**Change in volume per atom and distance to the site's neighbours of point defects in crystals that contain silicon: calculated values**

Each row of the table is one of 18 point defects in crystals that contain silicon. The columns give change in volume per atom and distance to the site's neighbours, calculated with MACE-MPA-0 and the program MACE.

| crystal | crystal structure | defect | change in volume (%) | mean distance to neighbours (Å) |
|---|---|---|---|---|
| Si3Ge4 | Imm2 | 8.33% As | 0.33 | 2.50 |
| MoSiC2 | P-4m2 | P-doped, cell of 32 atoms | −2.03 | 1.83 |
| Al2SiO5 | Pnnm | Ga-doped, cell of 32 atoms | 1.15 | 2.02 |
| SiC | Cm | 16.7% Sb | 8.84 | 2.17 |
| NiPtSi2 | Pmc2_1 | 12.5% Cu | 0.51 | 2.58 |
| Si3Ge3N8 | C2 | 6.25% O | 1.09 | 1.91 |
| SiO2 | I-42d | N-doped, cell of 24 atoms | 1.31 | 1.64 |
| SiGe3 | Cm | Ga-doped, cell of 24 atoms | 0.17 | 2.42 |
| Ti3Si3N8 | P-6 | Sb-doped, cell of 28 atoms | 1.68 | 1.99 |
| TiPtSi2 | Pm | Au-doped, cell of 32 atoms | 0.48 | 2.74 |
| Si3N4 | P6_3/m | O-doped, cell of 42 atoms | 0.38 | 1.82 |
| NiSi | P2_13 | 6.25% Sn | 2.99 | 2.56 |
| Ni7PdSi4Ge4 | Pm | 25% Pb | 5.00 | 2.71 |
| SiGe6 | R3m | As-doped, cell of 42 atoms | 0.19 | 2.52 |
| Co3PtSi3Ge | R3 | 16.7% Ga | 5.36 | 2.71 |
| ZnCdSiO4 | I2_12_12_1 | In-doped, cell of 28 atoms | 4.43 | 2.06 |
| AlCuSi2N4 | I-4 | Zn-doped, cell of 32 atoms | 0.95 | 2.03 |
| TiSi2 | Cmcm | Ta-doped, cell of 30 atoms | 0.29 | 2.69 |

For SiC with 16.7% Sb the change in volume per atom is 8.84 %, the largest value in the table. For P-doped MoSiC2 it is −2.03 %, the smallest value. Plotting the distance to the site's neighbours against the change in volume per atom would give a scattered picture. In this table the two show no clear connection.